The following table collects the calculated shear modulus and density of 8 crystals of space group Amm2. The calculations were carried out in UPET at the PET-OMAD-S level.

| crystal | shear modulus (GPa) | density (g/cm³) |
|---|---|---|
| TiAl4Mo | 74.53 | 4.565 |
| LuMgAgB6 | 59.53 | 6.801 |
| Ti2VPd3Ge3 | 63.02 | 8.442 |
| Pd2Pt4Ge3 | 38.71 | 14.949 |
| Sc2Zn2CdPt | 47.05 | 8.463 |
| Cs5KS6 | 6.78 | 3.402 |
| In2Cu3Au3 | 23.49 | 13.050 |
| Al2In2BiAs3 | 22.77 | 5.413 |

No systematic dependence of the shear modulus on the density can be discerned among the crystals listed.